### Computed band gap on the k-point mesh and volume per atom of selected crystals of four elements

For 9 crystals of four elements, the band gap on the k-point mesh and volume per atom given here were calculated with PBE+U, using VASP. A gap below 0.1 eV counts as zero. The column for mean atomic mass needs no calculation, since it follows from the chemical formula.

```
crystal	structure	gap on the k-point mesh (eV)	mean atomic mass (u)	volume per atom (Å³)
CsNiW2O8	P-3m1	0.0	57.3	20.43
Eu2Al2Ga6Os	P4/mmm	0.0	87.9	20.16
BaNb2Mn2O9	Cmc2_1	0.1	41.2	13.85
EuNi5Ru4Si4	I4/mcm	0.0	68.7	13.84
Ca2Co2SiO7	P-42_1m	2.0	28.2	13.21
VCoAg2O4	P2/c	0.6	48.7	12.65
Ti4Mn2O9F2	C2/m	2.4	28.4	12.48
Li4Co3Sn5O16	Cm	0.8	37.6	11.52
Li5Mn5Ni2O12	C2	0.7	25.8	9.35
```

The volume per atom is largest for CsNiW2O8 and smallest for Li5Mn5Ni2O12, with values of 20.43 Å³ and 9.35 Å³. Where the volume per atom is larger, the mean atomic mass is mostly higher as well. For Ca2Co2SiO7 (volume per atom 13.21 Å³, mean atomic mass 28.2 u) and Li4Co3Sn5O16 (volume per atom 11.52 Å³, mean atomic mass 37.6 u), the tendency fails: the larger volume per atom belongs to Ca2Co2SiO7, yet its mean atomic mass is lower. Calculations of this kind do not show whether all of these crystals can be made, and some of them exist only on paper.